Computed effective electron mass, mean nearest-neighbour distance and formation energy for a set of crystals of space group Pmm2

The table below lists the effective electron mass, mean nearest-neighbour distance and formation energy of 13 crystals of space group Pmm2, all calculated with PBEsol in VASP 6.6.1.

\begin{tabular}{lrrr}
\hline
crystal & electron mass (mₑ) & mean nearest-neighbour distance (Å) & formation energy (eV/atom) \\
\hline
B4SbAsP2 & 0.30 & 2.024 & -0.049 \\
Al3GaBiSb3 & 0.11 & 2.672 & -0.051 \\
Al2In4As3P3 & 0.06 & 2.497 & -0.282 \\
Al4SbAsP2 & 0.27 & 2.434 & -0.380 \\
MgZn5Te6 & 0.10 & 2.640 & -0.460 \\
BeCdSeS & 0.18 & 2.274 & -0.684 \\
SrCdAsI & 0.20 & 2.821 & -0.728 \\
Ca2Mg2As2IBr & 0.20 & 2.695 & -0.971 \\
Mg4TeSe2S & 0.21 & 2.562 & -1.144 \\
ZrSnPb2O6 & 0.34 & 2.129 & -2.027 \\
RbLiTa2O6 & 0.46 & 2.032 & -2.699 \\
Zr2HfSnO8 & 0.45 & 2.055 & -3.087 \\
NaLaHf2O6 & 0.72 & 2.129 & -3.359 \\
\hline
\end{tabular}

In these crystals, a higher formation energy generally goes along with a smaller effective electron mass. A counterexample is provided by B4SbAsP2, whose formation energy of −0.049 eV/atom is higher than the −0.684 eV/atom of BeCdSeS, while its effective electron mass of 0.30 mₑ is larger than that of BeCdSeS, which is 0.18 mₑ. Of the crystals listed, B4SbAsP2 has the highest formation energy (−0.049 eV/atom), while the lowest formation energy belongs to NaLaHf2O6 (−3.359 eV/atom).